### Calculated density and mean nearest-neighbour distance of crystals of space group I4/mmm

UPET calculations with PET-OMat-S provided the density and mean nearest-neighbour distance of the 9 crystals of space group I4/mmm in the table. The mean atomic mass given in the table derives from the formula alone.

```
crystal      density (g/cm³)  mean atomic mass (u)  mean nearest-neighbour distance (Å)
YFe2B2                   6.0                  44.4                               2.1871
La2CoO4                  7.0                  57.2                               2.1517
PrAg2Si2                 7.0                  82.6                               2.6291
Pb3Te2S                  7.7                 151.5                               3.0827
NbAl5Pt2                 8.2                  77.2                               2.6212
LiAu2Sb2                 8.4                 128.9                               2.9456
Mo                       9.9                  96.0                               2.6410
Hf4Co4Ge7               10.7                  97.2                               2.5318
CaLiZr2Pt12             16.4                 160.7                               2.8094
```

CaLiZr2Pt12 has the highest density in the table, 16.4 g/cm³. The lowest value, 6.0 g/cm³, belongs to YFe2B2. Where the mean atomic mass is higher, the density is mostly higher too. Although Pb3Te2S has a higher mean atomic mass than Mo (151.5 u and 96.0 u), its density of 7.7 g/cm³ is lower than the 9.9 g/cm³ of Mo. Density is the ratio of mean atomic mass to volume per atom, so the larger volume per atom of Pb3Te2S (32.78 Å³, against 16.15 Å³ for Mo) makes it the less dense crystal in spite of its heavier atoms.